Here are maximum gap near the Fermi level and change in volume per atom for 17 point defects in crystals that contain germanium. All values come from PBEsol calculations run in GPAW.

```
crystal,crystal structure,defect,max. gap near the Fermi level (eV),change in volume (%)
SiGeN2O,Cm,25% S,1.8,16.2
GeB12C2,Cm,"Hg-doped, cell of 30 atoms",0.9,5.6
Ge3N4,I-43d,8.33% Bi,0.2,4.3
GeSnO4,P-42_1m,"Bi-doped, cell of 24 atoms",0.4,3.4
TiPtGe,half-Heusler,"Lu-doped, cell of 24 atoms",0.8,2.3
Rb2GeS3,C2/m,5.56% Br,1.2,1.5
Si2GeSnO8,Immm,16.7% Al,2.5,1.2
Si3Ge5,Cm,"As-doped, cell of 32 atoms",0.4,0.6
GeC,P3m1,"Al-doped, cell of 30 atoms",1.7,0.2
SiGe,P3m1,"As-doped, cell of 36 atoms",0.2,0.1
Ge2TeSe,Cm,"11.1% Bi, −1% biaxial strain in the (010) plane",0.2,0.0
HfGeSn2N4,Cm,25% Sb,1.1,-1.1
ZrPtGe,half-Heusler,"Co-doped, cell of 24 atoms",1.1,-1.7
SiGe3,P-4m2,"B-doped, cell of 32 atoms",0.2,-2.7
Si7Ge,Cm,"B-doped, cell of 32 atoms",0.4,-3.0
Si2Ge,Pm,"B-doped, cell of 24 atoms",0.3,-3.6
GeSe2,I-42d,25% Al,1.0,-4.8
```

We see no clear connection between change in volume per atom and maximum gap near the Fermi level for these crystals.